Mean nearest-neighbour distance and electronic permittivity across a set of crystals that contain oxygen

Quantum ESPRESSO 7.5 was used with PBEsol to calculate mean nearest-neighbour distance and electronic permittivity. The calculations cover 7 crystals that contain oxygen. The table below gives the results.

| crystal | structure | mean nearest-neighbour distance (Å) | electronic relative permittivity |
|---|---|---|---|
| CO2 | P4_32_12 | 1.3725 | 3.3 |
| Cs2O | R-3m | 2.8063 | 4.6 |
| SiGeO4 | P2_12_12 | 1.8073 | 4.0 |
| ZrTiPb2O6 | Amm2 | 2.0347 | 6.5 |
| LaCuSeO | P4/nmm | 2.4197 | 8.4 |
| SrSiO3 | cubic perovskite | 1.9779 | 4.0 |
| KAlSiO4 | P6_3 | 1.8299 | 2.5 |

As a rule, the electronic permittivity is higher in crystals whose mean nearest-neighbour distance is larger. Compare Cs2O with ZrTiPb2O6. The mean nearest-neighbour distance is 2.8063 Å for Cs2O and 2.0347 Å for ZrTiPb2O6, so it is larger for Cs2O. The electronic permittivity is 4.6 for Cs2O and 6.5 for ZrTiPb2O6, which is lower for Cs2O.